Table of ionisation energy and electron affinity for films that contain germanium

Listed below are 8 films that contain germanium together with their ionisation energy and electron affinity. All values were calculated with PBE+D3(BJ) using CP2K. The calculations were done on structures that had previously been relaxed with PBEsol.

```json
[
  {"crystal": "GeO2(100)", "crystal structure": "rutile", "film": "11.1 Å", "ionisation energy (eV)": 8.3, "electron affinity (eV)": 6.2},
  {"crystal": "GeSnO4(001)", "crystal structure": "P-42_1m", "film": "18.3 Å", "ionisation energy (eV)": 5.7, "electron affinity (eV)": 5.6},
  {"crystal": "Ge5Sn(010)", "crystal structure": "Imm2", "film": "18.5 Å, H-capped", "ionisation energy (eV)": 4.1, "electron affinity (eV)": 4.0},
  {"crystal": "Si4Ge2SnC3(11-20)", "crystal structure": "P3m1", "film": "3.5 Å", "ionisation energy (eV)": 5.0, "electron affinity (eV)": 4.2},
  {"crystal": "Ge2SnO6(001)", "crystal structure": "C2/c", "film": "5.3 Å", "ionisation energy (eV)": 7.0, "electron affinity (eV)": 5.7},
  {"crystal": "Ge2Sn(100)", "crystal structure": "C2/m", "film": "18.9 Å, H-capped", "ionisation energy (eV)": 4.3, "electron affinity (eV)": 4.3},
  {"crystal": "SiGe3Sn2(010)", "crystal structure": "Cm", "film": "4.2 Å, H-capped", "ionisation energy (eV)": 5.0, "electron affinity (eV)": 3.1},
  {"crystal": "Si3GeC2(010)", "crystal structure": "Cc", "film": "10.1 Å", "ionisation energy (eV)": 4.9, "electron affinity (eV)": 4.8}
]
```

Crystals with a larger electron affinity tend to have a higher ionisation energy as well. An exception is found for Ge2Sn(100) and SiGe3Sn2(010): the electron affinity of Ge2Sn(100) is larger (4.3 eV against 3.1 eV), yet its ionisation energy is lower (4.3 eV against 5.0 eV).

For GeO2(100), an ionisation energy of 8.3 eV is calculated, which is the highest in the table. The lowest ionisation energy is that of Ge5Sn(010), 4.1 eV. The 3 crystals that contain oxygen have a mean ionisation energy of 7.0 eV, the others one of 4.7 eV.